### Formation energy and Drude plasma energy of crystals of space group Cmmm

The table lists formation energy and Drude plasma energy for 8 crystals of space group Cmmm. All values were calculated with r2SCAN in the unnamed plane-wave code.

| crystal | formation energy (eV/atom) | Drude plasma energy (eV) |
|---|---|---|
| ZrHf2N | -1.05 | 3.750 |
| In3Ni2Au | -0.23 | 5.205 |
| In3Ni2Cu | -0.18 | 5.575 |
| In3Ni2Ag | -0.13 | 5.563 |
| TaMo | -0.10 | 7.900 |
| TaMo3 | -0.07 | 7.033 |
| Ta5W | -0.03 | 7.056 |
| TiW3 | -0.02 | 6.305 |

Of all entries, TaMo shows the highest Drude plasma energy (7.900 eV) and ZrHf2N the lowest (3.750 eV). Mostly, the Drude plasma energy is higher in crystals whose formation energy is higher.

The tendency does not always hold. For TiW3, the formation energy is higher than for TaMo (-0.02 eV/atom against -0.10 eV/atom), and still its Drude plasma energy is lower (6.305 eV against 7.900 eV). Only one element changes in the series In3Ni2Cu 5.575 eV, In3Ni2Ag 5.563 eV, In3Ni2Au 5.205 eV. The Drude plasma energy falls at every step down the group.